# Minimum optical phonon frequency, Poisson's ratio and mean nearest-neighbour distance of crystals of space group Cm

For 9 crystals of space group Cm, minimum optical phonon frequency, Poisson's ratio and mean nearest-neighbour distance were calculated with PET-OMAD-S in UPET 0.3.1 and are tabulated below.

| crystal | min. optical phonon at Γ (cm⁻¹) | Poisson's ratio | mean nearest-neighbour distance (Å) |
|---|---|---|---|
| SiPb2C | 21 | 0.3768 | 2.2224 |
| Mg3Cd5Te8 | 22 | 0.3632 | 2.7957 |
| PdWSi | 48 | 0.3612 | 2.5221 |
| Zn2CdSe2S | 51 | 0.3273 | 2.4000 |
| Si3GeSn3 | 28 | 0.3022 | 2.4748 |
| GaIn4As5 | 46 | 0.2914 | 2.5653 |
| Ga2In3As5 | 47 | 0.2852 | 2.5268 |
| TaNbWP3 | 113 | 0.2645 | 2.4748 |
| Ge9Sn | 50 | 0.2573 | 2.4719 |

A higher Poisson's ratio tends to go with a lower minimum optical phonon frequency. The trend does not hold for Zn2CdSe2S and Ga2In3As5: with a higher Poisson's ratio (0.3273 against 0.2852), Zn2CdSe2S has a higher minimum optical phonon frequency (51 cm⁻¹ against 47 cm⁻¹).

Likewise, the higher Poisson's ratio of PdWSi relative to Si3GeSn3 (0.3612 vs. 0.3022) coincides with a higher minimum optical phonon frequency (48 cm⁻¹ vs. 28 cm⁻¹). TaNbWP3 has the highest minimum optical phonon frequency (113 cm⁻¹), SiPb2C the lowest (21 cm⁻¹).